## Films that contain tellurium compared by minimum direct gap, ionisation energy and electron affinity

The table lists 9 films that contain tellurium with their minimum direct gap, ionisation energy and electron affinity. We calculate all values with WC in Quantum ESPRESSO 7.5. All structures are first relaxed with PBE. Only then do we compute the values.

| crystal | crystal structure | film | minimum direct gap (eV) | ionisation energy (eV) | electron affinity (eV) |
|---|---|---|---|---|---|
| Al2TeC(11-20) | – | 7 Å, Te at the surface | 0.86 | 4.7 | 3.943 |
| Al4TeSeC2(11-20) | – | 7 Å, Se at the surface | 0.92 | 5.0 | 4.075 |
| SnPbTeS(010) | Cm | 8.8 Å | 1.09 | 4.6 | 3.664 |
| Cd2HgTe3(100) | I-4m2 | 7.1 Å | 1.10 | 5.2 | 4.080 |
| PtTe2(10-10) | CdI2 type | 3.5 Å | 1.13 | 4.9 | 4.446 |
| Bi2Sb2Te3Se3(010) | Cm | 8.4 Å | 1.13 | 5.2 | 4.142 |
| MgCd2Te3(11-20) | P3m1 | 9.3 Å | 1.66 | 5.5 | 3.867 |
| CdPbTeSe(11-20) | R3m | 4.4 Å | 2.15 | 5.3 | 3.299 |
| MgTe(10-10) | wurtzite | 16.0 Å | 2.31 | 5.9 | 3.545 |

- The ionisation energy and the minimum direct gap tend to rise together. A higher ionisation energy usually goes with a larger minimum direct gap.
- An exception is Cd2HgTe3(100) against PtTe2(10-10). Its ionisation energy is higher (5.2 eV against 4.9 eV), yet its minimum direct gap is smaller (1.10 eV against 1.13 eV).
- At the top of the minimum direct gap scale stands MgTe(10-10), with 2.31 eV. At the bottom stands Al2TeC(11-20), with 0.86 eV.